MACE 0.3.16 was used to calculate maximum shift of a host atom, defect formation energy and outward shift of the neighbours at the MACE-MPA-0 level for 15 zinc vacancies, and the table reports the values obtained.

| crystal | crystal structure | defect | max. shift of a host atom (Å) | defect formation energy (eV) | mean outward shift of neighbours (Å) |
|---|---|---|---|---|---|
| ZnAu | CsCl type | Zn vacancy, cell of 31 atoms | 0.0 | 0.1 | -0.047 |
| NaScZn4N4 | P2/m | Zn vacancy (4-fold site), cell of 29 atoms | 0.3 | 1.0 | 0.139 |
| ZnCuAgPt | Pmm2 | Zn vacancy, cell of 31 atoms | 0.2 | 1.1 | -0.027 |
| ZnO | R3m | Zn vacancy (site 1 of 4), cell of 31 atoms | 0.3 | 1.5 | 0.159 |
| ZnS | P6_3mc | Zn vacancy (site 2 of 2), cell of 31 atoms | 0.1 | 2.0 | -0.031 |
| Zn2SeS | P-4m2 | Zn vacancy, −0.8% biaxial strain in the (001) plane, cell of 31 atoms | 0.2 | 2.6 | -0.123 |
| ZnCd3S4 | P-43m | Zn vacancy, cell of 31 atoms | 0.1 | 2.8 | -0.071 |
| Zn2CdHgS4 | P3m1 | Zn vacancy (site 1 of 2), +2.4% biaxial strain in the (0001) plane, cell of 31 atoms | 0.1 | 3.0 | -0.020 |
| MgZn3HgS5 | R3m | Zn vacancy (site 2 of 3), cell of 29 atoms | 0.3 | 3.8 | 0.134 |
| MgZnS2 | P-4m2 | Zn vacancy, +1.5% biaxial strain in the (001) plane, cell of 31 atoms | 0.1 | 4.0 | 0.026 |
| Na2Zn2O3 | P2_1/c | Zn vacancy, cell of 27 atoms | 0.6 | 4.1 | 0.307 |
| MgZn4CdO6 | Cm | Zn vacancy (site 3 of 4), cell of 35 atoms | 0.5 | 4.2 | 0.236 |
| MgZn4O5 | I-4 | Zn vacancy, cell of 29 atoms | 0.2 | 4.5 | 0.203 |
| Mg2Zn5O7 | R3m | Zn vacancy (site 3 of 5), cell of 41 atoms | 0.3 | 4.7 | 0.201 |
| Zn5Cd2O7 | R3m | Zn vacancy (site 3 of 5), cell of 41 atoms | 0.3 | 4.9 | 0.258 |

Crystals with a higher defect formation energy mostly have a larger outward shift of the neighbours as well. The tendency does not hold for the Zn vacancy in ZnCd3S4 compared with the Zn vacancy in NaScZn4N4. Although the defect formation energy of the Zn vacancy in ZnCd3S4 is higher (2.8 eV against 1.0 eV), its outward shift of the neighbours, -0.071 Å, is smaller than the 0.139 Å of the Zn vacancy in NaScZn4N4. Splitting the table into the 5 crystals that contain magnesium and the remainder gives mean defect formation energies of 4.2 eV and 2.3 eV, respectively. Of all entries, the Zn vacancy in Zn5Cd2O7 has the highest defect formation energy, 4.9 eV, and the Zn vacancy in ZnAu the lowest, 0.1 eV.

The defects are neutral. Their energies refer to atoms exchanged with the pure elements.